## Crystals of space group P2_1/m that contain nitrogen: band gap, lattice parameter b and volume per atom

This table covers 10 crystals of space group P2_1/m that contain nitrogen. Its columns give the band gap, lattice parameter b and volume per atom. The numbers come from PBE calculations run in Quantum ESPRESSO 7.5. The mean atomic mass was not computed by the program. It is simply worked out from the formula.

| crystal | band gap (eV) | mean atomic mass (u) | b (Å) | volume per atom (Å³) |
|---|---|---|---|---|
| Ti3CN2 | 0.000 | 31 | 3.0212 | 9.8 |
| Si2GeN4 | 3.507 | 26 | 2.9854 | 11.3 |
| ZrHfTaN3 | 0.000 | 82 | 3.1804 | 11.5 |
| Sc3InN4 | 0.894 | 38 | 3.2354 | 11.9 |
| Zr2HfN3 | 0.000 | 67 | 3.2331 | 12.0 |
| Ge2SiN4 | 2.672 | 33 | 3.0473 | 12.0 |
| ZrSi2N4 | 1.975 | 29 | 3.0742 | 12.6 |
| KH2N | 2.102 | 14 | 3.8082 | 13.9 |
| BaSrZn2N2F2 | 1.351 | 53 | 3.7796 | 15.7 |
| BaCSNCl | 4.121 | 46 | 4.6639 | 24.4 |

The volume per atom is largest for BaCSNCl. Its value is 24.4 Å³. The volume per atom is smallest for Ti3CN2. Its value is 9.8 Å³. A pattern appears when we sort by volume per atom. As the volume per atom becomes larger, the lattice parameter b mostly becomes larger. Some crystals may break the pattern. Be careful with this trend. For ZrSi2N4, the volume per atom is 12.6 Å³ and the lattice parameter b is 3.0742 Å. For Sc3InN4, the volume per atom is 11.9 Å³ and the lattice parameter b is 3.2354 Å. Here the larger volume per atom comes with a lattice parameter b that is smaller.